**Volume per atom and Fermi velocity across crystals that contain tellurium**

I ran HSE06 calculations in the unnamed plane-wave code for 6 crystals that contain tellurium. The table gives their volume per atom and Fermi velocity.

| crystal | volume per atom (Å³) | mean Fermi velocity (×10⁵ m/s) |
|---|---|---|
| AsTe2 (CdI2 type) | 27.3 | 9.65 |
| Sc2AsTe (R-3m) | 22.7 | 5.75 |
| PtTeSe (P3m1) | 23.2 | 4.53 |
| NiTeSe (P3m1) | 20.5 | 6.05 |
| NbTe (NiAs type) | 21.0 | 5.49 |
| PdTeSe (P3m1) | 21.9 | 6.38 |

The volume per atom ranges from 20.5 Å³ for NiTeSe to 27.3 Å³ for AsTe2. Knowing the volume per atom of a crystal here tells you little about its Fermi velocity. The series NiTeSe 20.5 Å³, PdTeSe 21.9 Å³, PtTeSe 23.2 Å³ changes only one element, down the periodic table. The volume per atom rises throughout.